The following table gives volume per atom, static permittivity and electronic permittivity for 6 crystals that contain tellurium. Each value is a calculated one. The method is PBEsol, and the program is VASP 6.6.1.

| crystal | structure | volume per atom (Å³) | static relative permittivity | electronic relative permittivity |
|---|---|---|---|---|
| RbKTe | half-Heusler | 47.312 | 6.11 | 3.53 |
| Ca2TeSe | R3m | 38.493 | 6.59 | 4.22 |
| Cs2TeBr6 | Fm-3m | 35.661 | 8.35 | 4.23 |
| NaAlTe2 | I-42d | 33.014 | 9.15 | 5.95 |
| Mg4Te2SeS | P-42m | 28.513 | 7.68 | 5.14 |
| Mg8TeSeS6 | Pm | 24.081 | 7.23 | 4.46 |

The electronic permittivity tends to fall as the volume per atom rises. When the volume per atom is larger, the electronic permittivity is mostly lower. NaAlTe2 and Mg8TeSeS6 go against this trend. NaAlTe2 has the larger volume per atom of the two, 33.014 Å³ against 24.081 Å³. Yet its electronic permittivity is higher: 5.95 against 4.46. The volume per atom ranges from 24.081 Å³ for Mg8TeSeS6 to 47.312 Å³ for RbKTe. Among these crystals, 3 contain selenium. Their mean volume per atom is 30.362 Å³. For the rest it is 38.662 Å³.